The following table contains mean nearest-neighbour distance and effective electron mass for 12 crystals that contain chlorine. The values were calculated with the unnamed plane-wave code at the r2SCAN level.

```
crystal,mean nearest-neighbour distance (Å),electron mass (mₑ)
LaSc2S4Cl (P4/mmm),2.552,0.71
Th2BrN2Cl (P2_1/m),2.643,0.71
CsTlSnCl6 (F-43m),2.712,0.55
Cs3SrPb2Cl9 (P-3m1),3.066,0.52
Na3ClF2 (C2/c),2.326,0.50
Cs4GeSnI7Cl5 (P1),2.844,0.48
Na3LiH8Cl4O4 (C2/m),1.478,0.46
CsSrCl3 (cubic perovskite),3.070,0.42
Cs3KI2Cl2 (I4/mmm),3.534,0.41
CsTlCl3 (Fm-3m),2.914,0.32
Cu5BrCl4 (I4/mmm),2.474,0.27
Cu4Br3Cl (P-43m),2.368,0.21
```

No systematic connection is found between the effective electron mass and the mean nearest-neighbour distance of the crystals listed. The largest mean nearest-neighbour distance in the table is found for Cs3KI2Cl2 (3.534 Å), the smallest for Na3LiH8Cl4O4 (1.478 Å). Whether each of these crystals can actually be made is not shown by such calculations, and some are known only on paper.